Crystals of four elements with their calculated mean nearest-neighbour distance and density

Listed are 8 crystals of four elements and their mean nearest-neighbour distance and density. The calculations used PET-OMat-S+D3(BJ) and were carried out in UPET 0.3.1. The mean atomic mass is not a calculated result. It follows from the chemical formula.

| crystal | mean atomic mass (u) | mean nearest-neighbour distance (Å) | density (g/cm³) |
|---|---|---|---|
| Bi6Te3Se2S4 (Cm) | 128 | 2.860 | 7.4 |
| GaInTeSe (P-6m2) | 98 | 2.616 | 5.5 |
| GaIn2SbAs2 (Cm) | 95 | 2.568 | 5.5 |
| Al3Ga2InAs6 (P1) | 65 | 2.466 | 4.6 |
| Zn3HgSeS3 (Pm) | 71 | 2.381 | 5.5 |
| AlGa3AsP3 (Cm) | 50 | 2.365 | 4.0 |
| BaMgFeH6 (F-43m) | 25 | 1.814 | 3.9 |
| SnH9C3Cl (P2_1/m) | 14 | 1.266 | 2.0 |

The mean nearest-neighbour distance is largest for Bi6Te3Se2S4, at 2.860 Å, and smallest for SnH9C3Cl, at 1.266 Å. In most pairs of crystals, the one with the higher mean atomic mass also has the larger mean nearest-neighbour distance. Compare Zn3HgSeS3 with Al3Ga2InAs6. With 71 u against 65 u, Zn3HgSeS3 has the higher mean atomic mass. Its mean nearest-neighbour distance, however, is smaller, at 2.381 Å against 2.466 Å.